Density of states near the Fermi level, surface energy and work function of films with (010) faces that contain silicon

The density of states near the Fermi level, surface energy and work function given here for 19 films with (010) faces that contain silicon are calculated values, obtained with PBE in VASP 6.6.1.

```
crystal         crystal structure    film  DOS within 0.2 eV of the Fermi level (states/eV per atom)  surface energy (J/m²)  work function (eV)
TiVCo2Si2(010)             P2_1/m   5.5 Å                                                       1.33                    2.7                4.65
HfPtSi2(010)               Pmc2_1  20.4 Å                                                       0.55                    2.4                3.46
WMoSi4(010)                  Pmmn  15.7 Å                                                       0.32                    2.4                4.49
TiTaSi4(010)                 Amm2   3.6 Å                                                       0.99                    2.0                4.67
ScCoSi(010)                  Pnma   4.0 Å                                                       0.97                    1.9                3.43
W3Si4Ge2(010)                Fmm2  13.9 Å                                                       0.55                    1.9                4.33
CoNiSiGe(010)              Pmc2_1  17.7 Å                                                       0.38                    1.9                4.31
WSiGe(010)                   Cmmm   4.0 Å                                                       1.03                    1.8                4.47
Zr2SiGe(010)               P2_1/m   3.9 Å                                                       0.69                    1.7                3.88
Ni2SiGe(010)               Pmn2_1  10.7 Å                                                       0.46                    1.6                4.64
MoSiGe(010)                  Cmmm  12.1 Å                                                       0.42                    1.6                4.36
PdPtSiGe(010)              Pmc2_1  12.3 Å                                                       0.46                    1.6                4.68
W3SiGe5(010)                 Fmm2  14.1 Å                                                       0.60                    1.6                4.36
YbZrSi2(010)                 Amm2   6.1 Å                                                       0.83                    1.5                3.69
TiVSi4(010)                P2_1/m   7.1 Å                                                       0.55                    1.5                4.50
Si2C(010)                    C2/m   4.8 Å                                                       0.38                    1.4                4.64
PtSi(010)                    Pnma   5.5 Å                                                       0.40                    1.4                4.81
YVSi2(010)                 Pmc2_1   5.4 Å                                                       1.33                    1.4                3.34
PdPtSi2(010)               P2_1/m   3.6 Å                                                       0.61                    1.1                4.96
```

The largest work function in the table is found for PdPtSi2(010) (4.96 eV), the smallest for YVSi2(010) (3.34 eV). The density of states near the Fermi level shows no clear dependence on the work function among these crystals.